### Table of density of states near the Fermi level, work function and surface energy for films with (11-20) faces

For 19 films with (11-20) faces, density of states near the Fermi level, work function and surface energy as calculated with PBE using GPAW 26.7.0.

```
crystal          crystal structure   film  DOS within 0.2 eV of the Fermi level (states/eV per atom)  work function (eV)  surface energy (J/m²)
PdTe(11-20)              NiAs type  4.2 Å                                                       1.19                4.31                    0.4
TaCu(11-20)                   R-3m  7.0 Å                                                       0.85                3.69                    1.9
Ge2PbC(11-20)                P-6m2  5.9 Å                                                       0.38                4.06                    0.5
TaNbMo3(11-20)                 R3m  4.5 Å                                                       1.30                4.42                    2.7
Zr(11-20)                      hcp  4.8 Å                                                       1.76                3.24                    1.6
YAuGe(11-20)                P6_3mc  6.7 Å                                                       0.63                4.19                    1.2
FeCo(11-20)                   R-3m  8.9 Å                                                       1.20                4.19                    2.4
Al(11-20)                      hcp  5.7 Å                                                       0.48                4.05                    0.9
CoPtSeO(11-20)                 R3m  4.7 Å                                                       0.97                5.00                    0.6
SrAl2Si2(11-20)              P-3m1  6.3 Å                                                       0.24                3.77                    0.8
TaAl(11-20)                WC type  5.9 Å                                                       0.73                3.83                    2.0
LiCuSn2(11-20)               P-3m1  8.5 Å                                                       0.39                4.05                    0.7
HfTaO4(11-20)                 R-3m  5.3 Å                                                       0.23                3.11                    1.3
CuPt(11-20)                WC type  4.1 Å                                                       1.26                4.94                    1.8
PdTeSe(11-20)                 P3m1  9.9 Å                                                       0.29                4.61                    0.5
AgAu(11-20)                   R-3m  8.8 Å                                                       0.32                4.58                    0.9
TaNbC2(11-20)                P-6m2  6.1 Å                                                       0.45                3.79                    2.4
NiPdBi2(11-20)               P-3m1  6.4 Å                                                       0.88                4.39                    0.8
BaNa9(11-20)                 P-6m2  3.9 Å                                                       0.63                2.72                    0.2
```

Work function ranges from 2.72 eV for BaNa9(11-20) to 5.00 eV for CoPtSeO(11-20). Here, knowing work function says little about density of states near the Fermi level.